### Comparing formation energies in crystals that contain tungsten

Using VASP 6.6.1 with PBE, the formation energies were calculated for 7 crystals that contain tungsten. The table below shows what came out. The column with the mean atomic mass is different from the others, because it depends only on the formula and not on any calculation.

| crystal | structure | mean atomic mass (u) | formation energy (eV/atom) |
|---|---|---|---|
| TaW6 | I4/mmm | 183.4 | −0.06 |
| HfNbW2C3 | R3m | 96.4 | −0.37 |
| WMo3 | Cmmm | 117.9 | 0.00 |
| TiCo3Rh3W | P-4m2 | 89.7 | −0.33 |
| Mn6W6C | Fd-3m | 111.1 | −0.07 |
| TaWAs4 | Cmmm | 110.7 | 0.03 |
| Li6WSiO8 | P-42m | 23.8 | −2.02 |

The formation energy and the mean atomic mass tend to go together here. In most cases, a crystal whose formation energy is higher also has a mean atomic mass that is higher, although there can be exceptions. One exception is given by TaWAs4 and TaW6, with values of formation energy of 0.03 eV/atom and −0.06 eV/atom and values of mean atomic mass of 110.7 u and 183.4 u. Here the crystal with the higher formation energy, TaWAs4, has the lower mean atomic mass. Among these crystals, the formation energy is highest for TaWAs4, where it reaches 0.03 eV/atom. It is lowest for Li6WSiO8, at −2.02 eV/atom.